Minimum direct gap, formation energy and lattice parameter a of crystals of space group I4mm that contain oxygen

This table covers 7 crystals of space group I4mm that contain oxygen. For each, it gives the minimum direct gap, formation energy and lattice parameter a, calculated with PBE in GPAW 26.7.0.

| crystal | minimum direct gap (eV) | formation energy (eV/atom) | a (Å) |
|---|---|---|---|
| TaVO5 | 0.2 | -2.3487 | 5.14 |
| LuMgAlO4 | 1.6 | -2.3514 | 3.78 |
| MgTi2PbO6 | 2.7 | -2.5140 | 5.37 |
| BaTi2PbO6 | 2.2 | -2.6813 | 5.50 |
| CaTi2PbO6 | 2.3 | -2.6835 | 5.39 |
| SrTi2PbO6 | 2.1 | -2.6987 | 5.53 |
| LuMgScO4 | 3.1 | -2.8767 | 3.78 |

- For minimum direct gap, LuMgScO4 stands at the top with 3.1 eV. TaVO5 stands at the bottom with 0.2 eV.
- A trend links the two properties. When the minimum direct gap is larger, the formation energy is usually lower.
- MgTi2PbO6 and SrTi2PbO6 go against this trend. The minimum direct gap of MgTi2PbO6 is larger (2.7 eV against 2.1 eV). Yet its formation energy is higher: -2.5140 eV/atom against -2.6987 eV/atom.
- In the series MgTi2PbO6 2.7 eV, CaTi2PbO6 2.3 eV, SrTi2PbO6 2.1 eV, BaTi2PbO6 2.2 eV, one element moves down its group. The minimum direct gap does not change in one direction.

Calculations of this kind cannot confirm that each crystal can be made. Some of them exist only on paper.